Minimum direct gap and effective electron mass in a set of crystals that contain phosphorus

For 11 crystals that contain phosphorus, the minimum direct gap and effective electron mass were calculated with PBEsol using the unnamed plane-wave code, and the results are collected in the table below.

| crystal | minimum direct gap (eV) | electron mass (mₑ) |
|---|---|---|
| Ga5As4P (Cm) | 0.669 | 0.04 |
| Li2BiPO6 (R3) | 1.621 | 0.54 |
| BaPIO2 (Cmcm) | 1.976 | 1.05 |
| B6Sb5P (P31m) | 1.002 | 0.30 |
| AlGa3As2P2 (Cm) | 1.169 | 0.10 |
| AlIn2As2P (Cm) | 0.618 | 0.05 |
| Be3P2 (Ia-3) | 0.713 | 0.29 |
| Ga2CuPS2 (I-4m2) | 0.415 | 0.11 |
| AlIn5AsP5 (P3m1) | 0.458 | 0.05 |
| Al3AsP2 (P3m1) | 2.363 | 0.32 |
| Ga4SbAsP2 (I-42m) | 0.548 | 0.06 |

Taken as a whole, the table suggests that a larger effective electron mass usually accompanies a larger minimum direct gap. An exception is Ga5As4P compared with Ga2CuPS2: although the minimum direct gap of Ga5As4P is larger (0.669 eV against 0.415 eV), its effective electron mass is smaller (0.04 mₑ against 0.11 mₑ).